**Films that contain sulfur: mean nearest-neighbour distance and surface energy**

This table contains 8 films that contain sulfur and their mean nearest-neighbour distance and surface energy, each calculated with Stillinger-Weber in LAMMPS.

```
crystal         crystal structure    film  mean nearest-neighbour distance (Å)  surface energy (J/m²)
Cd6TeS5(100)                   C2  12.6 Å                                2.549                    0.9
Zn2SeS(010)                Pmc2_1  13.4 Å                                2.385                    0.9
Zn2CdS3(110)               Cmc2_1  11.7 Å                                2.377                    1.1
Zn2HgSeS2(100)               Imm2   7.9 Å                                2.408                    0.9
CdZnS2(11-20)                 R3m  11.8 Å                                2.386                    1.0
ZnS(110)              zinc blende   9.5 Å                                2.340                    1.2
ZnCd2SeS2(010)                 Cm   8.0 Å                                2.438                    0.9
Cd5Se2S3(100)               I-4m2   8.4 Å                                2.551                    0.9
```

Cd5Se2S3(100) shows the largest mean nearest-neighbour distance, 2.551 Å, while ZnS(110) shows the smallest mean nearest-neighbour distance, 2.340 Å. In most cases, a higher surface energy goes with a smaller mean nearest-neighbour distance. The tendency does not hold for CdZnS2(11-20) and Zn2SeS(010). The surface energy of CdZnS2(11-20) is higher, 1.0 J/m² against 0.9 J/m², but its mean nearest-neighbour distance, 2.386 Å, is larger than that of Zn2SeS(010), 2.385 Å.